All values in this table were calculated with PBEsol, using VASP. It covers the defect formation energy and maximum gap near the Fermi level of 13 lithium interstitials.

| crystal | crystal structure | defect | defect formation energy (eV) | max. gap near the Fermi level (eV) |
|---|---|---|---|---|
| MgO | wurtzite | Li interstitial, cell of 49 atoms | 1.5 | 3.30 |
| K2GeAs2 | Ibam | Li interstitial, cell of 31 atoms | 0.0 | 0.67 |
| Ti2AlCuO6 | R3 | Li interstitial, cell of 41 atoms | 0.1 | 0.87 |
| Si | diamond | Li interstitial, cell of 33 atoms | 0.1 | 0.45 |
| SrF2 | fluorite | Li interstitial, cell of 25 atoms | 2.6 | 6.50 |
| TiO2 | P2_1/c | Li interstitial, cell of 25 atoms | -0.4 | 2.17 |
| AlF3 | ReO3 type | Li interstitial, cell of 33 atoms | 2.3 | 7.36 |
| Na3AuS2 | R-3c | Li interstitial, cell of 25 atoms | 0.7 | 2.20 |
| CaSe | rock salt | Li interstitial, cell of 33 atoms | 0.9 | 1.91 |
| Ge3N4 | P6_3/m | Li interstitial, cell of 29 atoms | 0.6 | 2.08 |
| Zr3HfO8 | Pmm2 | Li interstitial, cell of 25 atoms | 1.7 | 3.57 |
| Al3As2P | P3m1 | Li interstitial, cell of 25 atoms | 0.2 | 1.18 |
| ZrHfGeSnO8 | I-4 | Li interstitial, cell of 25 atoms | 0.6 | 2.91 |

As a rule, where the defect formation energy was higher, the maximum gap near the Fermi level was larger too. Against the tendency, the Li interstitial in Al3As2P shows a higher defect formation energy than the Li interstitial in TiO2 (0.2 eV vs. -0.4 eV), while its maximum gap near the Fermi level is smaller (1.18 eV vs. 2.17 eV). The Li interstitial in SrF2 came out with the highest defect formation energy, 2.6 eV. At the other end, the Li interstitial in TiO2 gave -0.4 eV. The energies listed were for neutral defects, referenced to the pure elements as the source and sink of atoms.